# Maximum gap near the Fermi level and maximum atomic spin moment for a set of point defects in crystals that contain copper

Below are maximum gap near the Fermi level and maximum atomic spin moment for 10 point defects in crystals that contain copper, as obtained from calculations with PBEsol in Quantum ESPRESSO.

```
crystal      crystal structure                                       defect  max. gap near the Fermi level (eV)  max. spin moment of an atom (μB)
AlInCu2O4                 R-3m                 Al vacancy, cell of 31 atoms                                 0.3                              0.22
SrCu2O2               I4_1/amd                                       25% Co                                 0.3                              1.67
CsCuO                     Cmcm                                      12.5% F                                 0.3                              0.14
TaCu3S4                  P-43m                   Cl-doped, cell of 32 atoms                                 1.6                              0.24
LiAl10CuO16               P2/m                   Zn-doped, cell of 28 atoms                                 2.3                              0.62
Na3CuO2                   Ibam  Na vacancy (11-fold site), cell of 23 atoms                                 1.3                              0.24
Ti2FeCuO6                   R3                   Ta-doped, cell of 40 atoms                                 0.2                              3.56
GaCuW2O8                    P2    W vacancy (6-fold site), cell of 23 atoms                                 1.7                              0.40
RbCuO                   I4/mmm                                      8.33% N                                 0.7                              0.32
CsCuO2                    Cmcm                                       25% Zn                                 0.9                              0.20
```

Zn-doped LiAl10CuO16 has the largest maximum gap near the Fermi level, at 2.3 eV. Ta-doped Ti2FeCuO6 has the smallest, at 0.2 eV. Maximum atomic spin moment and maximum gap near the Fermi level show no consistent connection in these data.